Formation energy and maximum atomic spin moment for crystals of space group Cmcm

For a first look at crystals of space group Cmcm, the table shows the formation energy and maximum atomic spin moment of 13 of them, as calculated with PBEsol in VASP 6.6.1. The mean atomic mass is worked out from the formula, not from the calculations.

| crystal | formation energy (eV/atom) | max. spin moment of an atom (μB) | mean atomic mass (u) |
|---|---|---|---|
| Co6Ir | 0.293 | 1.735 | 77.97 |
| NaFeF3 | -2.215 | 3.646 | 27.17 |
| CaCoSeO | -1.351 | 1.353 | 48.50 |
| GdYCuO4 | -2.778 | 6.769 | 53.39 |
| Fe2PbS3 | -0.419 | 0.779 | 69.18 |
| SrYCoO4 | -2.493 | 0.808 | 42.78 |
| FeAsO4 | -1.199 | 3.811 | 32.46 |
| Na2FeO4 | -1.379 | 1.255 | 23.69 |
| Fe4Se3F5 | -1.059 | 3.630 | 46.27 |
| FeCN2 | 0.159 | 3.152 | 23.97 |
| Mn2O3 | -1.492 | 3.685 | 31.57 |
| CePt | -0.964 | 0.343 | 167.60 |
| NaV2O5 | -2.377 | 0.537 | 25.61 |

The maximum atomic spin moment does not follow the formation energy in any clear way for these crystals. The maximum atomic spin moment runs from 0.343 μB for CePt up to 6.769 μB for GdYCuO4.